**Crystals that contain zinc compared by formation energy, minimum optical phonon frequency and mean nearest-neighbour distance**

I run SevenNet-l3i5 calculations in SevenNet 0.13.0 for 14 crystals that contain zinc, and the table shows the resulting formation energy, minimum optical phonon frequency and mean nearest-neighbour distance. I include the mean atomic mass for comparison, but it comes straight from the formula, not from the calculations.

| crystal | structure | formation energy (eV/atom) | min. optical phonon at Γ (cm⁻¹) | mean atomic mass (u) | mean nearest-neighbour distance (Å) |
|---|---|---|---|---|---|
| ZnAl2O4 | spinel | -2.6331 | 184.71 | 26.19 | 1.94 |
| ZnSnO3 | R-3 | -1.5104 | 102.59 | 46.42 | 2.06 |
| MgZnAgSi | F-43m | 0.0858 | 91.04 | 56.41 | 2.80 |
| ZnSnAsP | I2_12_12_1 | -0.2145 | 69.41 | 72.50 | 2.47 |
| ZnCu2SiS4 | Pmn2_1 | -0.5588 | 60.56 | 43.60 | 2.21 |
| MgZnNi | Imma | -0.2989 | 52.86 | 49.46 | 2.57 |
| ZnCd4O5 | R-3m | -1.0509 | 52.21 | 59.50 | 2.33 |
| ZnHgF3 | R-3c | -1.7543 | -31.18 | 64.59 | 2.19 |
| ZnPbSe2 | R-3m | -0.4582 | -64.63 | 107.63 | 2.82 |
| ZnHgPb6Te8 | P2/m | -0.3309 | -67.10 | 158.12 | 3.00 |
| MgZn3Se4 | R-3m | -0.6027 | -70.41 | 67.04 | 2.69 |
| La6ZnSnC2 | P4/mmm | -0.3536 | -104.31 | 104.16 | 2.82 |
| RbZnCO3F | P-6m2 | -1.6729 | -315.89 | 32.84 | 1.76 |
| Zn2PH | P-6m2 | 0.2478 | -862.65 | 40.69 | 2.31 |

The minimum optical phonon frequency is highest for ZnAl2O4, at 184.71 cm⁻¹, and lowest for Zn2PH, at -862.65 cm⁻¹. Here the mean nearest-neighbour distance and the minimum optical phonon frequency seem unrelated, at least in any way the table makes clear. Keep in mind that the table gives imaginary phonon frequencies as negative values. A structure with such a frequency is not stable in this form.